**Crystals that contain nitrogen: volume per atom and density of states near the Fermi level**

Calculated values of the volume per atom and density of states near the Fermi level for 10 crystals that contain nitrogen are collected in the table. The calculations used PBE in GPAW.

```
crystal    structure  volume per atom (Å³)  DOS within 0.2 eV of the Fermi level (states/eV per atom)
MgCuNCl        I-4m2                  13.9                                                        0.8
GaCd3N         Pm-3m                  19.9                                                        0.6
Co3InN         Pm-3m                  11.4                                                        0.6
Hf2TeN          Pmm2                  18.0                                                        0.5
TaNb2N3        P-3m1                  10.7                                                        0.5
Zr2TaNbN4      P-6m2                  11.3                                                        0.4
ZrHfNbN3        Imm2                  11.5                                                        0.3
MgPt3N3F3         Pm                  13.8                                                        0.3
HfWN2           P3m1                  13.3                                                        0.3
Ga2PN            R3m                  16.5                                                        0.1
```

Looking at the volume per atom column, the largest value belongs to GaCd3N (19.9 Å³) and the smallest to TaNb2N3 (10.7 Å³). For these crystals, the volume per atom does not follow the density of states near the Fermi level in any clear way. The 3 crystals that contain niobium have a mean volume per atom of 11.2 Å³. For the others, the mean is 15.3 Å³.

Keep in mind that volumes from PBE are usually slightly too large, so the densities are slightly too low.